We report here the defect formation energy and maximum shift of a host atom of 9 carbon interstitials, each calculated with PET-MAD-S 1.6 in UPET.

\begin{tabular}{lrrrr}
\hline
crystal & crystal structure & defect & defect formation energy (eV) & max. shift of a host atom (Å) \\
\hline
Zr2CN & P4/nmm & C interstitial, cell of 33 atoms & 4.0 & 0.36 \\
MoSiGe & I4mm & C interstitial, cell of 28 atoms & 3.8 & 0.21 \\
RuO2 & rutile & C interstitial, cell of 25 atoms & 2.9 & 0.41 \\
Hf2TiC3 & P-3m1 & C interstitial, cell of 25 atoms & 2.7 & 0.41 \\
Sn & I4/mmm & C interstitial, cell of 33 atoms & 2.4 & 0.77 \\
LuNi2B2C & I4/mmm & C interstitial, cell of 31 atoms & 2.1 & 0.13 \\
LuH2 & fluorite & C interstitial, cell of 25 atoms & 1.0 & 0.17 \\
CuPd3 & I4/mmm & C interstitial, cell of 33 atoms & 0.9 & 0.08 \\
ThLuAl6 & P-6m2 & C interstitial, cell of 25 atoms & 0.4 & 0.02 \\
\hline
\end{tabular}

Across the table, maximum shift of a host atom and defect formation energy broadly rise together. Exceptions do occur. The C interstitial in Sn has a larger maximum shift of a host atom than the C interstitial in Zr2CN (0.77 Å against 0.36 Å), yet its defect formation energy is lower (2.4 eV against 4.0 eV). Of the crystals in the table, 3 contain lutetium. Their mean maximum shift of a host atom is 0.11 Å, whereas that of the others is 0.37 Å. For the neutral defects studied, energies are given relative to the pure elements, with which atoms are exchanged.